## Computed effective hole mass and band gap for a set of crystals of space group Pmn2_1

The table below lists the effective hole mass and band gap of 7 crystals of space group Pmn2_1, calculated with r2SCAN in VASP 6.6.1. These calculations were performed on structures relaxed earlier with PBE.

| crystal | hole mass (mₑ) | band gap (eV) |
|---|---|---|
| Li3PO4 | 3.33 | 6.6 |
| Li3AsO4 | 3.03 | 4.8 |
| HfTiO4 | 2.02 | 2.5 |
| Sc2HfPbO6 | 1.81 | 3.6 |
| Li3SbO4 | 1.27 | 3.3 |
| Li3BiO4 | 1.19 | 1.8 |
| In2SeS | 0.64 | 1.6 |

The largest effective hole mass in the table is that of Li3PO4, at 3.33 mₑ, whereas In2SeS, at 0.64 mₑ, has the smallest. In general, a larger effective hole mass is accompanied by a larger band gap. One departure from the trend involves HfTiO4 and Sc2HfPbO6: HfTiO4 has the larger effective hole mass of the two (2.02 mₑ versus 1.81 mₑ) but the smaller band gap (2.5 eV versus 3.6 eV). The effective hole mass decreases with each step down the group, as seen in the series Li3PO4 3.33 mₑ, Li3AsO4 3.03 mₑ, Li3SbO4 1.27 mₑ, Li3BiO4 1.19 mₑ.